Table of density and electronic permittivity for crystals that contain germanium

Here we list density and electronic permittivity for 10 crystals that contain germanium. The calculations used PBEsol and were run in the unnamed code.

| crystal | structure | density (g/cm³) | electronic relative permittivity |
|---|---|---|---|
| GeO2 | Fd-3m | 2.77 | 2.4 |
| LiGeBO4 | I-4 | 3.65 | 3.1 |
| SiGeSn2O8 | C2 | 4.01 | 3.1 |
| SiGeO4 | P2_1/c | 5.69 | 4.8 |
| Ge2SiN4 | P2_1/m | 4.64 | 4.9 |
| HfGe3O8 | P-42m | 7.27 | 5.2 |
| Sr2SiGeN4 | I-4 | 5.08 | 5.5 |
| HfGe5N8 | I-4 | 6.48 | 6.3 |
| GeSnSeS3 | P1 | 3.84 | 6.5 |
| Ge2SeS3 | C2 | 3.64 | 6.6 |

Knowing the density of a crystal here does not help predict its electronic permittivity. Among these crystals, the electronic permittivity of Ge2SeS3 is highest, at 6.6. The electronic permittivity of GeO2 is lowest, at 2.4. LiGeBO4 and Ge2SeS3 have nearly the same density (3.65 g/cm³ and 3.64 g/cm³). Their electronic permittivity differs clearly: 3.1 against 6.6. 5 crystals in the table contain oxygen. Their mean electronic permittivity is 3.7, against 6.0 for the rest.